For 6 crystals that contain titanium, the band gaps were calculated with vdW-DF-C09 using SIESTA 5.4.2. The results are collected in the following table. Prior to these calculations, all structures were relaxed with PBE. Mean atomic masses are included for reference. They follow from the formula and are not outputs of the calculations. The calculations give no indication of whether each of these crystals can be produced. Some of them have so far been described only in theory.

| crystal | mean atomic mass (u) | band gap (eV) |
|---|---|---|
| Ti2Pd2SiGe (Pmn2_1) | 68.21 | 0.000 |
| Ti2Co2SiGe (Pmn2_1) | 52.39 | 0.000 |
| LaTiSO2 (P4/mmm) | 50.17 | 0.000 |
| Sr2HfTiO6 (P4/mmm) | 49.76 | 2.360 |
| Sr2HfTiO6 (Fm-3m) | 49.76 | 2.433 |
| NaLaTi4Pb2O12 (P-42m) | 47.99 | 1.762 |

Crystals with a larger band gap tend to have a lower mean atomic mass, although the relation is not strict. The tendency does not hold for Sr2HfTiO6 (Fm-3m) and NaLaTi4Pb2O12: with 2.433 eV the band gap of Sr2HfTiO6 (Fm-3m) is larger than the 1.762 eV of NaLaTi4Pb2O12, while the mean atomic mass of Sr2HfTiO6 (Fm-3m), 49.76 u, is higher than that of NaLaTi4Pb2O12, 47.99 u.